Calculated formation energy, mean nearest-neighbour distance, elastic constant C13 and elastic constant C33 of crystals that contain thorium

This table covers 14 crystals that contain thorium. For each crystal it gives the formation energy, mean nearest-neighbour distance, elastic constant C13 and elastic constant C33. The values come from calculations with PBEsol in the unnamed plane-wave code.

```
crystal   structure  formation energy (eV/atom)  mean nearest-neighbour distance (Å)  C13 (GPa)  C33 (GPa)
ThInTe       P4/nmm                      −0.814                                3.122       51.3         91
Th2BiN2      I4/mmm                      −1.566                                2.591       42.1         94
Th3Pb2       P4/mbm                      −0.314                                3.186       58.8        109
ThCu2        P6/mmm                      −0.178                                2.680       79.8        121
ThBiTe       P4/nmm                      −0.937                                3.212       43.6        124
ThNi2        P6/mmm                      −0.399                                2.557       98.5        145
ThNa2F6       P-62m                      −3.551                                2.272       32.1        150
ThGeSe       I4/mmm                      −1.324                                2.940       66.4        155
ThGaSi        I-4m2                      −0.647                                2.648       87.5        157
ThAl8Cu4     I4/mmm                      −0.289                                2.633       73.7        178
ThAlRh        P-62m                      −0.882                                2.781      117.1        204
ThPt3      P6_3/mmc                      −1.061                                2.838      153.6        277
ThOs2Ge2     I4/mmm                      −0.452                                2.615      141.0        278
ThRu3Si2     P6/mmm                      −0.753                                2.545      177.9        305
```

No crystal in the table has an elastic constant C13 above that of ThRu3Si2, which is 177.9 GPa. No crystal has one below that of ThNa2F6, which is 32.1 GPa. The elastic constant C13 and the elastic constant C33 tend to rise together. There may be exceptions. The tendency does not hold for Th3Pb2 and ThNa2F6. The elastic constant C13 of Th3Pb2 is 58.8 GPa, that of ThNa2F6 is 32.1 GPa. The elastic constant C33 of Th3Pb2 is 109 GPa, that of ThNa2F6 is 150 GPa, so it is lower for Th3Pb2. ThNi2 and ThAl8Cu4 are another exception. ThNi2 has the higher elastic constant C13, with 98.5 GPa against 73.7 GPa. Yet its elastic constant C33 of 145 GPa is lower than that of ThAl8Cu4, which is 178 GPa.